This table holds calculated distance to the site's neighbours and change in volume per atom for 10 point defects in crystals that contain tin. The calculations were done in GPAW at the PBEsol level.

| crystal | crystal structure | defect | mean distance to neighbours (Å) | change in volume (%) |
|---|---|---|---|---|
| BaSn2 | P-3m1 | 16.7% Cs | 3.576 | 2.63 |
| Ga5GeSn2 | P3m1 | 5% As | 2.765 | 0.79 |
| HfSnSe2S2 | Cm | 25% Cl | 2.744 | 1.93 |
| CuAuSn2 | P3m1 | 5.56% In | 2.736 | −0.31 |
| Si3Ge5Sn2 | Cm | Sb-doped, cell of 30 atoms | 2.658 | 2.53 |
| Si5Ge4Sn3 | P3m1 | 16.7% Ga | 2.498 | −1.78 |
| Si4Ge7Sn | P3m1 | 6.25% P | 2.498 | 0.05 |
| SnC | zinc blende | Bi-doped, cell of 32 atoms | 2.312 | 1.62 |
| Ca3Hf3Sn2C2 | P-4m2 | 8.33% Ta | 2.278 | −0.69 |
| Si2Ge2SnC | P3m1 | 25% B, −2% biaxial strain in the (0001) plane | 1.564 | −1.41 |

- The change in volume per atom ranges from −1.78 % for Si5Ge4Sn3 with 16.7% Ga to 2.63 % for BaSn2 with 16.7% Cs.
- If one sorts the crystals by distance to the site's neighbours, the change in volume per atom mostly increases along with it: a larger distance to the site's neighbours tends to come with a larger change in volume per atom.
- Compare Ga5GeSn2 with 5% As with Sb-doped Si3Ge5Sn2. The distance to the site's neighbours of Ga5GeSn2 with 5% As is larger (2.765 Å against 2.658 Å), while its change in volume per atom is smaller (0.79 % against 2.53 %), contrary to the tendency.
- Likewise, CuAuSn2 with 5.56% In does not follow the tendency when set beside Bi-doped SnC. Although CuAuSn2 with 5.56% In has a larger distance to the site's neighbours than Bi-doped SnC (2.736 Å and 2.312 Å), its change in volume per atom is smaller, at −0.31 % against 1.62 % for Bi-doped SnC.
- HfSnSe2S2 with 25% Cl and CuAuSn2 with 5.56% In have nearly the same distance to the site's neighbours (2.744 Å and 2.736 Å) but clearly different change in volume per atom (1.93 % and −0.31 %).